# Values of Drude plasma energy and product of resistivity and mean free path for crystals with the fcc structure

Below are 6 crystals with the fcc structure with their Drude plasma energy and product of resistivity and mean free path. All values were calculated with PW91 using SIESTA. For the structures, we relied on a prior relaxation with PBEsol.

```
crystal  Drude plasma energy (eV)  resistivity × mean free path (×10⁻¹⁶ Ω m²)
Ti                            6.1                                        5.21
Hf                            6.7                                        5.80
Zr                            6.9                                        5.68
Pt                            8.8                                        3.51
Rh                           10.2                                        3.22
Al                           12.4                                        5.04
```

- The Drude plasma energy ranges from 6.1 eV for Ti up to 12.4 eV for Al.
- On the whole, a higher Drude plasma energy goes along with a smaller product of resistivity and mean free path in this table.
- Hf and Ti go against the trend. With 6.7 eV against 6.1 eV, Hf has the higher Drude plasma energy, yet its product of resistivity and mean free path of 5.80 ×10⁻¹⁶ Ω m² is larger than the 5.21 ×10⁻¹⁶ Ω m² of Ti.